Maximum atomic spin moment and substitution energy of point defects in crystals that contain tellurium

For 7 point defects in crystals that contain tellurium, maximum atomic spin moment and substitution energy were calculated with PBEsol using the unnamed code and are tabulated below.

| crystal | crystal structure | defect | max. spin moment of an atom (μB) | substitution energy (eV) |
|---|---|---|---|---|
| WTeSe | – | Sb-doped, sheet, cell of 36 atoms | 0.076 | 3.49 |
| In6TeSe3S2 | – | P-doped, sheet, cell of 36 atoms | 0.242 | 1.93 |
| Ga2TeSe2 | I4_1md | Bi-doped, cell of 30 atoms | 0.325 | 1.19 |
| Ga2TeS2 | I4_1md | As-doped, cell of 30 atoms | 0.413 | 1.34 |
| ZnTe | wurtzite | P-doped, cell of 36 atoms | 0.414 | 0.95 |
| PbTe | rock salt | Ni-doped, cell of 32 atoms | 0.997 | 2.22 |
| MgTe | wurtzite | Mo-doped, cell of 48 atoms | 2.760 | 4.80 |

- The largest maximum atomic spin moment belongs to Mo-doped MgTe, at 2.760 μB. The smallest maximum atomic spin moment belongs to Sb-doped WTeSe, at 0.076 μB.
- These entries show no clear dependence of the maximum atomic spin moment on the substitution energy.
- Averaged over the 3 crystals that contain selenium, the maximum atomic spin moment is 0.214 μB. Over the others it is 1.146 μB.